Calculated minimum direct gap and mean nearest-neighbour distance of films with (100) faces

This table holds calculated values of the minimum direct gap and mean nearest-neighbour distance for 10 films with (100) faces, obtained with r2SCAN in the unnamed code.

| crystal | crystal structure | film | minimum direct gap (eV) | mean nearest-neighbour distance (Å) |
|---|---|---|---|---|
| In3AsP2(100) | Imm2 | 8.4 Å | 1.5 | 2.547 |
| SnO2(100) | rutile | 9.7 Å | 2.3 | 2.028 |
| Ga3As2P(100) | Imm2 | 3.9 Å | 2.2 | 2.331 |
| AlGa2In3P6(100) | C2 | 18.0 Å | 1.5 | 2.408 |
| ZrGeO4(100) | C2/m | 11.2 Å | 4.4 | 1.853 |
| GeO2(100) | rutile | 8.9 Å | 3.0 | 1.843 |
| TaZn2N3(100) | Cmc2_1 | 9.7 Å | 2.8 | 1.931 |
| HfO2(100) | P4_2/nmc | 8.9 Å | 3.8 | 2.050 |
| BeCdSn2P4(100) | I-4 | 5.7 Å | 1.2 | 2.293 |
| SnSiO4(100) | I-4 | 7.9 Å | 3.9 | 1.672 |

The minimum direct gap is largest for ZrGeO4(100), at 4.4 eV, and smallest for BeCdSn2P4(100), at 1.2 eV. Crystals with a larger mean nearest-neighbour distance tend to have a smaller minimum direct gap, though the relation is not strict. Compared with TaZn2N3(100), HfO2(100) has a larger mean nearest-neighbour distance, 2.050 Å against 1.931 Å, but a minimum direct gap that is larger, 3.8 eV against 2.8 eV.